# Density of states near the Fermi level, mean nearest-neighbour distance and density across a set of crystals that contain bismuth

The table lists density of states near the Fermi level, mean nearest-neighbour distance and density for 10 crystals that contain bismuth, all calculated with optB88-vdW in SIESTA.

```json
[
  {"crystal": "PdBi2 (I4/mmm)", "DOS within 0.2 eV of the Fermi level (states/eV per atom)": 0.42, "mean nearest-neighbour distance (Å)": 3.021, "density (g/cm³)": 11.2},
  {"crystal": "PbBi (P4/mmm)", "DOS within 0.2 eV of the Fermi level (states/eV per atom)": 0.54, "mean nearest-neighbour distance (Å)": 3.573, "density (g/cm³)": 10.4},
  {"crystal": "Bi3As (Cm)", "DOS within 0.2 eV of the Fermi level (states/eV per atom)": 0.25, "mean nearest-neighbour distance (Å)": 2.927, "density (g/cm³)": 8.8},
  {"crystal": "CaBi2 (Cmcm)", "DOS within 0.2 eV of the Fermi level (states/eV per atom)": 0.38, "mean nearest-neighbour distance (Å)": 3.312, "density (g/cm³)": 8.0},
  {"crystal": "ScBi (rock salt)", "DOS within 0.2 eV of the Fermi level (states/eV per atom)": 0.18, "mean nearest-neighbour distance (Å)": 3.008, "density (g/cm³)": 7.7},
  {"crystal": "HgSnBiAs (R3m)", "DOS within 0.2 eV of the Fermi level (states/eV per atom)": 0.38, "mean nearest-neighbour distance (Å)": 2.750, "density (g/cm³)": 7.2},
  {"crystal": "MnBiTe3 (C2/m)", "DOS within 0.2 eV of the Fermi level (states/eV per atom)": 0.23, "mean nearest-neighbour distance (Å)": 2.807, "density (g/cm³)": 6.9},
  {"crystal": "GaInBi2 (P3m1)", "DOS within 0.2 eV of the Fermi level (states/eV per atom)": 0.09, "mean nearest-neighbour distance (Å)": 2.850, "density (g/cm³)": 6.8},
  {"crystal": "Sr2TiBiO6 (P4/mmm)", "DOS within 0.2 eV of the Fermi level (states/eV per atom)": 0.11, "mean nearest-neighbour distance (Å)": 2.186, "density (g/cm³)": 6.1},
  {"crystal": "Ga2BiCl (P-6m2)", "DOS within 0.2 eV of the Fermi level (states/eV per atom)": 0.27, "mean nearest-neighbour distance (Å)": 2.695, "density (g/cm³)": 5.2}
]
```

The density of states near the Fermi level and the density tend to rise together: a crystal whose density of states near the Fermi level is higher usually has a higher density. Compare Ga2BiCl with ScBi: Ga2BiCl has the higher density of states near the Fermi level, 0.27 states/eV per atom against 0.18 states/eV per atom, and still its density (5.2 g/cm³) is lower than that of ScBi (7.7 g/cm³). PbBi shows the highest density of states near the Fermi level here (0.54 states/eV per atom), GaInBi2 the lowest (0.09 states/eV per atom).